**Crystals that contain chlorine: Young's modulus, static permittivity and Debye temperature**

The table below lists Young's modulus, static permittivity and Debye temperature for 10 crystals that contain chlorine. All values were calculated with PBEsol in the unnamed code.

| crystal | Young's modulus (GPa) | static relative permittivity | elastic Debye temperature (K) |
|---|---|---|---|
| K3I2Cl (P-3m1) | 18 | 5.61 | 153.2 |
| Cs4BrCl3 (Im-3m) | 26 | 8.84 | 157.9 |
| Rb4Br3Cl (Im-3m) | 26 | 8.94 | 166.5 |
| Cs4Br3Cl (Im-3m) | 24 | 8.99 | 145.6 |
| NaAgCl2 (Pmmn) | 31 | 9.09 | 205.2 |
| K4Br3Cl (Im-3m) | 26 | 10.56 | 194.8 |
| Ac4Br3ClO4 (I4mm) | 84 | 13.77 | 241.9 |
| Ca4Cl5F3 (Pm) | 36 | 14.24 | 271.7 |
| Li4AgBr2Cl3 (Immm) | 43 | 20.77 | 270.0 |
| Th2BrN2Cl (P2_1/m) | 112 | 22.24 | 279.3 |

The static permittivity of Th2BrN2Cl is the highest in the set (22.24). The static permittivity of K3I2Cl is the lowest (5.61). Sorting by static permittivity roughly sorts by Debye temperature too. A higher static permittivity mostly means a higher Debye temperature. Cs4Br3Cl and Cs4BrCl3 do not fit. With 8.99 against 8.84, Cs4Br3Cl has the higher static permittivity. Its Debye temperature, 145.6 K, is nonetheless lower than that of Cs4BrCl3, 157.9 K. Cs4Br3Cl (8.99) and NaAgCl2 (9.09) are close in static permittivity. Their Debye temperature values, 145.6 K and 205.2 K, are well apart.